Crystals of space group P4mm and their calculated basal-plane product of resistivity and mean free path, basal-plane Drude plasma energy and lattice parameter a

The table below lists the basal-plane product of resistivity and mean free path, basal-plane Drude plasma energy and lattice parameter a of 12 crystals of space group P4mm, all calculated with PBEsol in the unnamed code.

<table>
<tr><th>crystal</th><th>basal-plane product of resistivity and mean free path (×10⁻¹⁶ Ω m²)</th><th>basal-plane Drude plasma energy (eV)</th><th>a (Å)</th></tr>
<tr><td>NbCuPtRu</td><td>27.23</td><td>2.9</td><td>3.20</td></tr>
<tr><td>TiTaAlMo</td><td>22.34</td><td>3.1</td><td>3.25</td></tr>
<tr><td>NiRuSi2</td><td>21.33</td><td>2.9</td><td>3.10</td></tr>
<tr><td>TiTaAlRh</td><td>12.37</td><td>3.8</td><td>2.84</td></tr>
<tr><td>Al3AgPtRh</td><td>10.33</td><td>5.8</td><td>3.05</td></tr>
<tr><td>NbAlCoCu</td><td>8.81</td><td>5.3</td><td>2.80</td></tr>
<tr><td>TiCuPtW</td><td>8.64</td><td>3.8</td><td>3.20</td></tr>
<tr><td>TiAlCoPt</td><td>7.55</td><td>4.7</td><td>3.10</td></tr>
<tr><td>TiAlRhIr</td><td>7.55</td><td>5.1</td><td>3.10</td></tr>
<tr><td>NbPtIrRu</td><td>7.30</td><td>6.2</td><td>2.73</td></tr>
<tr><td>TaNbRu3W</td><td>6.46</td><td>6.1</td><td>2.95</td></tr>
<tr><td>TiTaW2</td><td>5.15</td><td>7.1</td><td>3.16</td></tr>
</table>

The basal-plane product of resistivity and mean free path and the basal-plane Drude plasma energy tend to move in opposite directions: where the basal-plane product of resistivity and mean free path is larger, the basal-plane Drude plasma energy is mostly lower. Al3AgPtRh and TiAlCoPt go against this: Al3AgPtRh has the larger basal-plane product of resistivity and mean free path of the two (10.33 ×10⁻¹⁶ Ω m² against 7.55 ×10⁻¹⁶ Ω m²), yet its basal-plane Drude plasma energy is higher (5.8 eV against 4.7 eV). Averaged over the 3 entries that contain tungsten, the basal-plane Drude plasma energy is 5.7 eV, compared with 4.4 eV for the rest.